The table lists the Fermi velocity and Drude plasma energy of 13 crystals of space group C2/m, calculated with PBEsol in VASP.

```json
[
  {"crystal": "InSb", "mean Fermi velocity (×10⁵ m/s)": 11.761, "Drude plasma energy (eV)": 9.1},
  {"crystal": "RhRu", "mean Fermi velocity (×10⁵ m/s)": 5.121, "Drude plasma energy (eV)": 8.7},
  {"crystal": "TaNbW2", "mean Fermi velocity (×10⁵ m/s)": 6.600, "Drude plasma energy (eV)": 7.9},
  {"crystal": "NbWMo2", "mean Fermi velocity (×10⁵ m/s)": 7.462, "Drude plasma energy (eV)": 7.5},
  {"crystal": "Cu2PtRh", "mean Fermi velocity (×10⁵ m/s)": 3.793, "Drude plasma energy (eV)": 6.3},
  {"crystal": "Cu2AgPt", "mean Fermi velocity (×10⁵ m/s)": 7.047, "Drude plasma energy (eV)": 6.3},
  {"crystal": "NiPtRu2", "mean Fermi velocity (×10⁵ m/s)": 3.046, "Drude plasma energy (eV)": 6.3},
  {"crystal": "Na", "mean Fermi velocity (×10⁵ m/s)": 10.017, "Drude plasma energy (eV)": 6.1},
  {"crystal": "NiRu", "mean Fermi velocity (×10⁵ m/s)": 3.257, "Drude plasma energy (eV)": 6.0},
  {"crystal": "Co2NiPt", "mean Fermi velocity (×10⁵ m/s)": 2.956, "Drude plasma energy (eV)": 5.8},
  {"crystal": "AgIrRu2", "mean Fermi velocity (×10⁵ m/s)": 3.002, "Drude plasma energy (eV)": 5.5},
  {"crystal": "Cu2AgIr", "mean Fermi velocity (×10⁵ m/s)": 3.978, "Drude plasma energy (eV)": 5.2},
  {"crystal": "AlCo2Ni", "mean Fermi velocity (×10⁵ m/s)": 2.103, "Drude plasma energy (eV)": 5.1}
]
```

The Fermi velocity ranges from 2.103 ×10⁵ m/s for AlCo2Ni to 11.761 ×10⁵ m/s for InSb. A higher Fermi velocity is mostly accompanied by a higher Drude plasma energy. Compared with RhRu, Na has a higher Fermi velocity (10.017 ×10⁵ m/s against 5.121 ×10⁵ m/s), while its Drude plasma energy is lower (6.1 eV against 8.7 eV). Mean Fermi velocity: 2.841 ×10⁵ m/s for the 4 crystals that contain nickel, 6.531 ×10⁵ m/s for the rest.